**Calculated lattice parameter a, maximum zone-centre phonon frequency without LO shift, bulk modulus and minimum optical phonon frequency for crystals of space group P2**

We ran MACE-MPA-0 calculations in MACE 0.3.16 for 9 crystals of space group P2, and the table gives their lattice parameter a, maximum zone-centre phonon frequency without LO shift, bulk modulus and minimum optical phonon frequency.

```
crystal	a (Å)	max. phonon at Γ, no LO shift (cm⁻¹)	bulk modulus (GPa)	min. optical phonon at Γ (cm⁻¹)
Hf2TiTaO8	5.645	712.2	161.06	73.67
YScTa2O8	4.981	791.0	144.66	92.97
TiVWGe6	4.874	292.4	156.82	102.29
MgZrTa2O8	4.859	810.3	154.63	88.70
Zr2TiTaSi8	4.857	343.6	163.29	101.71
ZrTaSi4	4.853	366.3	191.62	110.34
HfTaNbSi6	4.842	367.0	211.73	111.00
MgHfTa2O8	4.810	819.5	158.19	90.39
MgTiTa2O8	4.711	829.6	156.38	82.63
```

HfTaNbSi6 tops the table in minimum optical phonon frequency with 111.00 cm⁻¹, while Hf2TiTaO8 comes last with 73.67 cm⁻¹. The minimum optical phonon frequency and the maximum zone-centre phonon frequency without LO shift tend to move in opposite directions: a higher minimum optical phonon frequency usually comes with a lower maximum zone-centre phonon frequency without LO shift. Compare MgHfTa2O8 with Hf2TiTaO8. With 90.39 cm⁻¹, MgHfTa2O8 has a higher minimum optical phonon frequency than Hf2TiTaO8 (73.67 cm⁻¹), and still its maximum zone-centre phonon frequency without LO shift of 819.5 cm⁻¹ is higher than that of Hf2TiTaO8, which is 712.2 cm⁻¹. The minimum optical phonon frequency grows steadily along MgTiTa2O8 82.63 cm⁻¹, MgZrTa2O8 88.70 cm⁻¹, MgHfTa2O8 90.39 cm⁻¹, where a single element is replaced by the next one down its group.